Poisson's ratio and minimum optical phonon frequency of crystals that contain tungsten

This table lists 10 crystals that contain tungsten with their Poisson's ratio and minimum optical phonon frequency. All values were calculated with MACE-MPA-0+D3(BJ) in MACE.

| crystal | structure | Poisson's ratio | min. optical phonon at Γ (cm⁻¹) |
|---|---|---|---|
| W3MoSe2S6 | Cm | 0.227 | 80 |
| W2MoSi6 | C222 | 0.241 | 135 |
| WMo2Se3S3 | Cm | 0.243 | 92 |
| WMo3S8 | Imm2 | 0.257 | 23 |
| WMoTeSe3 | C2/m | 0.266 | 21 |
| W2TeS3 | Imm2 | 0.267 | 17 |
| WMoTe4 | Cm | 0.267 | 68 |
| W4Te3Se5 | Cm | 0.268 | 22 |
| W3MoTe3Se5 | Pm | 0.276 | 22 |
| W2TeSe3 | C2/m | 0.278 | 19 |

The highest Poisson's ratio in the table belongs to W2TeSe3, at 0.278, and the lowest to W3MoSe2S6, at 0.227. Across the table, a lower minimum optical phonon frequency is mostly found in crystals whose Poisson's ratio is higher. One exception is W3MoTe3Se5: its Poisson's ratio is higher than that of W2TeS3 (0.276 against 0.267), yet its minimum optical phonon frequency is higher, at 22 cm⁻¹ against 17 cm⁻¹.